### Table of ionisation energy and minimum direct gap for films with (11-20) faces that contain oxygen

Calculated ionisation energy and minimum direct gap are given below for 13 films with (11-20) faces that contain oxygen. All values were obtained with PBE0@PBE using GPAW 26.7.0. All structures used here had previously been relaxed with PBEsol.

\begin{tabular}{lrrrr}
\hline
crystal & crystal structure & film & ionisation energy (eV) & minimum direct gap (eV) \\
\hline
BeO(11-20) & wurtzite & 10.8 Å & 9.054 & 8.37 \\
Al3GaO6(11-20) & R-3 & 7.3 Å & 9.013 & 5.57 \\
Al2O3(11-20) & R-3 & 4.8 Å & 8.728 & 6.07 \\
MgGeO3(11-20) & R-3 & 9.9 Å & 8.684 & 5.13 \\
Li2TaNbO6(11-20) & R-3 & 10.3 Å & 8.570 & 5.75 \\
LiTaO3(11-20) & R3c & 5.1 Å & 7.906 & 6.44 \\
LaAlO3(11-20) & R-3c & 10.7 Å & 7.826 & 6.24 \\
K2SBr2O5(11-20) & – & 12 Å, S at the surface & 7.620 & 5.30 \\
LiAlO2(11-20) & R-3m & 9.8 Å & 7.488 & 5.92 \\
Li2Ga2S3O(11-20) & – & 8 Å, O at the surface & 6.948 & 4.16 \\
MgZnO2(11-20) & R-3m & 7.5 Å & 6.497 & 3.34 \\
LaYO3(11-20) & P3m1 & 7.6 Å & 5.748 & 5.29 \\
Sr2SO(11-20) & R-3m & 7.8 Å & 5.310 & 3.96 \\
\hline
\end{tabular}

As a rule, though not always, a higher ionisation energy comes with a larger minimum direct gap. The tendency does not hold for MgGeO3(11-20) and LiAlO2(11-20). Although MgGeO3(11-20) has a higher ionisation energy (8.684 eV, against 7.488 eV for LiAlO2(11-20)), its minimum direct gap of 5.13 eV is smaller than the 5.92 eV of LiAlO2(11-20).